For 13 crystals that contain nitrogen, the table gives band gaps. Everything in it was computed with MS2 in GPAW 26.7.0. The crystal structures were relaxed beforehand with a different method, r2SCAN. The values for mean atomic mass follow from the formula alone and weren't calculated.

```
crystal     structure  band gap (eV)  mean atomic mass (u)
SiGeN2O          P2_1            4.3                  28.9
GaB2N3           P3m1            2.4                  22.2
YAlBN3           P3m1            1.9                  28.1
AlInBN3          P3m1            1.2                  32.4
AlIn2BN4           Pm            1.1                  40.4
Y2AlIn3N6        Amm2            0.6                  52.8
ScN         rock salt            0.3                  29.5
RuMoCN           P3m1            0.0                  55.8
Ta3W3C2N           P3            0.0                 125.8
HfGeN2         P4/mmm            0.0                  69.8
Ga2In2AsN3       P3m1            0.0                  60.8
Ta2NbN3            P3            0.0                  82.8
RuWCN            P3m1            0.0                  77.7
```

Taking the 3 crystals that contain carbon as one group, their mean band gap is 0.0 eV, while the other crystals average 1.2 eV. The mean atomic mass and the band gap tend to move in opposite directions here. Where the mean atomic mass is higher, the band gap is usually smaller. A case that breaks the pattern is AlIn2BN4. Its mean atomic mass is higher than that of ScN (40.4 u vs. 29.5 u), and still its band gap is larger, 1.1 eV against 0.3 eV for ScN.